For 11 crystals of space group I-42d that contain arsenic, the table gives density and lattice parameter c. The values come from PBE calculations that I run in GPAW.

| crystal | density (g/cm³) | c (Å) |
|---|---|---|
| MgSiAs2 | 3.5 | 10.83 |
| BeSiAs2 | 4.0 | 10.74 |
| MgGeAs2 | 4.0 | 11.28 |
| ZnSiAs2 | 4.5 | 11.06 |
| BeGeAs2 | 4.7 | 10.97 |
| CdSiAs2 | 4.9 | 11.11 |
| ZnGeAs2 | 5.1 | 11.36 |
| ZnSnAs2 | 5.3 | 11.92 |
| CdGeAs2 | 5.3 | 11.50 |
| CdSnAs2 | 5.4 | 12.18 |
| CuSnAs2 | 5.6 | 11.67 |

Of all the crystals here, CdSnAs2 comes out with the largest lattice parameter c (12.18 Å), while BeSiAs2 has the smallest (10.74 Å). The density and the lattice parameter c mostly go together. A higher density usually comes with a larger lattice parameter c. BeGeAs2 and MgGeAs2 go against this: BeGeAs2 has the higher density (4.7 g/cm³ against 4.0 g/cm³), yet its lattice parameter c is smaller, 10.97 Å against 11.28 Å. With one element going down a group (CdSiAs2 11.11 Å, CdGeAs2 11.50 Å, CdSnAs2 12.18 Å), the lattice parameter c rises step by step.